## Computed elastic constant C13 and minimum optical phonon frequency for crystals that contain silicon

Below are 14 crystals that contain silicon with their elastic constant C13 and minimum optical phonon frequency. We computed them with PET-OMAD-S, using UPET.

```
crystal,C13 (GPa),min. optical phonon at Γ (cm⁻¹)
MoSiC (I4mm),40,182.76
YNi2Si2 (I4/mmm),107,129.26
ZnSiN2 (R-3m),113,93.69
HfV2SiC4 (P3m1),112,85.99
VWMo2Si8 (I-4m2),94,162.81
TaW4Si9Ge (I4mm),101,65.26
ZrNiRuSi2 (I-4m2),129,141.14
Si3Sn2Pb3 (R3m),27,18.40
VSiC2 (P6_3mc),121,118.08
HfSi4C5 (P3m1),76,40.04
BaSiGe (R3m),24,85.54
V2SiC (R-3m),142,159.15
Co2IrSi3 (P4/mmm),229,51.48
SiGe3S8 (R-3m),25,95.43
```

Sorted by elastic constant C13, the crystals show no clear pattern in minimum optical phonon frequency. The minimum optical phonon frequency is highest for MoSiC, with 182.76 cm⁻¹, and lowest for Si3Sn2Pb3, with 18.40 cm⁻¹.